# Crystals that contain sulfur and their calculated minimum direct gaps

The minimum direct gaps of the 12 crystals that contain sulfur in the following table are calculated values, obtained with HSE06 as implemented in VASP. Each structure entered these calculations after a prior relaxation with PBEsol. The mean atomic mass needs no calculation of the crystal and is obtained from the formula alone.

```
crystal            mean atomic mass (u)  minimum direct gap (eV)
Pb2SeS (P4mm)                     131.4                     0.63
ZnPb2SeS2 (I-4m2)                 103.8                     1.23
BaAg2S2 (P-3m1)                    83.4                     2.03
HfTiPb2S6 (Amm2)                   83.3                     1.79
LuCuS2 (P3m1)                      75.7                     3.17
Zn2TeS (P6_3mc)                    72.6                     1.29
AlAgSeS (Cc)                       61.5                     2.64
NaTaSO2 (P4/mmm)                   53.6                     2.29
MgCdS2 (P3m1)                      50.2                     3.11
HgSO4 (Pmn2_1)                     49.4                     3.79
Mg2SeS (R-3m)                      39.9                     3.72
ZnAl2S4 (spinel)                   35.4                     3.46
```

The minimum direct gap and the mean atomic mass tend to move in opposite directions: where the minimum direct gap is larger, the mean atomic mass is mostly lower. The tendency does not hold for every pair. LuCuS2 has the larger minimum direct gap (3.17 eV against 2.29 eV for NaTaSO2), yet its mean atomic mass of 75.7 u is higher than that of NaTaSO2, at 53.6 u.